For 12 point defects in crystals that contain chromium, the maximum shift of a host atom, outward shift of the neighbours and defect formation energy were calculated in the unnamed code with PBE, and the table collects the results.

\begin{tabular}{lrrrrr}
\hline
crystal & crystal structure & defect & max. shift of a host atom (Å) & mean outward shift of neighbours (Å) & defect formation energy (eV) \\
\hline
Ti4CrFe2Ni & R3m & Cr-on-Ni antisite, cell of 32 atoms & 0.012 & 0.0 & 0.852 \\
Nb2CrWN2 & P4mm & Nb-on-W antisite, cell of 24 atoms & 0.025 & 0.0 & -0.181 \\
NbCr2 & cubic Laves & Cr vacancy, cell of 23 atoms & 0.076 & -0.1 & 2.606 \\
Nb2CrB2 & P4/mbm & Cr vacancy, cell of 29 atoms & 0.078 & 0.0 & 2.168 \\
CrMoCN & Pmm2 & Cr vacancy, cell of 31 atoms & 0.116 & 0.1 & 2.783 \\
NbCrW2P2 & P4mm & Cr-on-P antisite (next to 1 Nb, 8 P and 5 W), cell of 24 atoms & 0.126 & 0.0 & 1.878 \\
KCrO2 & C2/m & K vacancy, cell of 31 atoms & 0.163 & 0.0 & 0.277 \\
Cr4AlCuS8 & F-43m & Cr vacancy, cell of 27 atoms & 0.184 & 0.1 & 3.056 \\
KCrP2S7 & C2 & P-on-S antisite (site 3 of 4), cell of 33 atoms & 0.223 & 0.0 & 1.483 \\
NaLiCr2O4 & P-1 & Cr vacancy, cell of 31 atoms & 0.226 & 0.2 & 3.581 \\
SrCrO3 & cubic perovskite & Cr vacancy, cell of 39 atoms & 0.314 & 0.2 & 5.021 \\
LiCrSi2O6 & C2/c & Si vacancy, cell of 39 atoms & 1.791 & 0.2 & 8.707 \\
\hline
\end{tabular}

On the whole, the outward shift of the neighbours rose with the maximum shift of a host atom, though not in every case. The P-on-S antisite in KCrP2S7 and the Cr vacancy in CrMoCN went against this. The P-on-S antisite in KCrP2S7 had the larger maximum shift of a host atom, 0.223 Å against 0.116 Å, but its outward shift of the neighbours, 0.0 Å, was smaller than the 0.1 Å of the Cr vacancy in CrMoCN. For the crystals that contain oxygen, 4 in all, the mean maximum shift of a host atom came to 0.623 Å. The others averaged 0.105 Å. With almost equal maximum shift of a host atom (0.223 Å for the P-on-S antisite in KCrP2S7, 0.226 Å for the Cr vacancy in NaLiCr2O4), the two differed clearly in outward shift of the neighbours, at 0.0 Å and 0.2 Å.

The defects were neutral, and their energies were for atoms exchanged with the pure elements.